A table of maximum zone-centre phonon frequency without LO shift and lattice parameter c for crystals of space group P-4m2 that contain iridium

Collected here are 12 crystals of space group P-4m2 that contain iridium together with their maximum zone-centre phonon frequency without LO shift and lattice parameter c, as calculated in MACE with MACE-MPA-0.

| crystal | max. phonon at Γ, no LO shift (cm⁻¹) | c (Å) |
|---|---|---|
| Al2Co2CuIr | 376 | 5.324 |
| Al2Ni2CuIr | 366 | 5.243 |
| LiMg2In2Ir3 | 353 | 6.340 |
| Al2CuPt2Ir | 303 | 5.293 |
| Al2CuAg2Ir | 290 | 5.507 |
| TiNb3Ir8 | 267 | 7.300 |
| TiCo3Ir3Mo | 252 | 7.478 |
| TiIr2Mo5 | 226 | 4.946 |
| Nb2Co3Ir3 | 219 | 7.615 |
| NbIr2Mo5 | 213 | 5.037 |
| TaIr2Mo5 | 212 | 5.047 |
| Mn2Au3Ir3 | 209 | 7.912 |

Sorting the crystals by maximum zone-centre phonon frequency without LO shift leaves their lattice parameter c without any recognisable pattern. At 7.912 Å, the lattice parameter c of Mn2Au3Ir3 is the largest in the table. At the other end stands TiIr2Mo5, whose lattice parameter c of 4.946 Å is the smallest.